For 18 films that contain sulfur, we calculated the mean nearest-neighbour distance, surface energy and band gap with PBEsol, running VASP. Here is what came out.

| crystal | crystal structure | film | mean nearest-neighbour distance (Å) | surface energy (J/m²) | band gap (eV) |
|---|---|---|---|---|---|
| ZnHgS2(11-20) | R3m | 5.9 Å | 2.322 | 0.3 | 1.53 |
| NaInS2(11-20) | R-3m | 3.8 Å | 2.545 | 0.3 | 2.62 |
| NaBiS2(010) | Fdd2 | 5.8 Å | 2.606 | 0.3 | 0.99 |
| K2S(111) | antifluorite | 17.0 Å | 3.175 | 0.2 | 2.18 |
| Ca2ZrSnS6(010) | P2_1/c | 3.5 Å | 2.471 | 0.8 | 0.97 |
| CeBiS2O(100) | P4/nmm | 4.0 Å | 2.407 | 0.4 | 0.00 |
| Ge4SnTe2S3(11-20) | R3m | 6.0 Å | 2.486 | 0.4 | 0.49 |
| Ti2S2O(11-20) | P-6m2 | 5.0 Å | 2.136 | 1.0 | 0.00 |
| V4GaS8(001) | F-43m | 14.3 Å | 2.256 | 0.4 | 0.00 |
| Mg3Te2S(11-20) | P-3m1 | 4.0 Å | 2.553 | 0.4 | 1.68 |
| Al2CS(11-20) | R3m | 8.5 Å | 1.958 | 1.2 | 0.00 |
| SnPb4Se3S2(11-20) | R-3m | 8.5 Å | 2.753 | 0.3 | 0.82 |
| Zn2TeS(11-20) | P3m1 | 6.1 Å | 2.350 | 0.3 | 2.10 |
| IrCS4(010) | P2_1/c | 11.3 Å | 1.879 | 0.6 | 0.00 |
| PtS2(001) | Pnnm | 5.5 Å | 2.171 | 0.5 | 0.00 |
| In2CuPS2(100) | I-4m2 | 6.0 Å | 2.373 | 0.7 | 0.00 |
| TaAgS3(001) | Pnma | 18.4 Å | 2.364 | 0.2 | 0.39 |
| Mg2SeS(110) | P4/mmm | 13.3 Å | 2.600 | 0.4 | 2.23 |

The mean nearest-neighbour distance is largest for K2S(111) and smallest for IrCS4(010), with values of 3.175 Å and 1.879 Å. On the whole, the band gap follows the mean nearest-neighbour distance upward, although some crystals may not fit the trend. A case that breaks the pattern is Ge4SnTe2S3(11-20) next to Zn2TeS(11-20). Its mean nearest-neighbour distance is larger, 2.486 Å compared with 2.350 Å, and still its band gap is smaller, 0.49 eV compared with 2.10 eV. With a mean nearest-neighbour distance of 2.606 Å for NaBiS2(010) and 2.600 Å for Mg2SeS(110), the two are close, yet the band gap is 0.99 eV for NaBiS2(010) and 2.23 eV for Mg2SeS(110).